Overview of density of states near the Fermi level, band gap, work function and surface energy in films that contain indium

The density of states near the Fermi level, band gap, work function and surface energy shown here for 9 films that contain indium come from PBEsol calculations run in VASP 6.6.1.

```
crystal,crystal structure,film,DOS within 0.2 eV of the Fermi level (states/eV per atom),band gap (eV),work function (eV),surface energy (J/m²)
InPb4Te5(110),I4/mmm,9.6 Å,0.21,0.00,4.300,0.27
In3TeSeS(11-20),P3m1,4.1 Å,0.27,0.00,4.669,0.27
AgInTe2(11-20),R-3m,6.3 Å,0.55,0.00,4.704,0.51
InP(001),rock salt,8.2 Å,0.57,0.00,4.854,0.52
InAgBi(010),Imm2,6.3 Å,0.52,0.00,3.984,0.58
InAu2Sb(100),Pmmn,4.3 Å,0.76,0.00,4.320,0.71
In2CoNi(110),P4/mmm,6.6 Å,0.78,0.00,4.586,1.21
La2InNi2(100),P4/mbm,11.3 Å,0.78,0.00,2.722,1.22
Zr2InCo2(100),P4/mbm,7.1 Å,0.78,0.00,3.592,1.96
```

In most cases, the crystals whose surface energy is higher also have a higher density of states near the Fermi level. Not every pair follows this. For InAgBi(010), the surface energy is higher than for AgInTe2(11-20) (0.58 J/m² against 0.51 J/m²), but the density of states near the Fermi level is lower (0.52 states/eV per atom against 0.55 states/eV per atom). Surface energy averages 0.35 J/m² among the 3 crystals that contain tellurium and 1.03 J/m² among the others.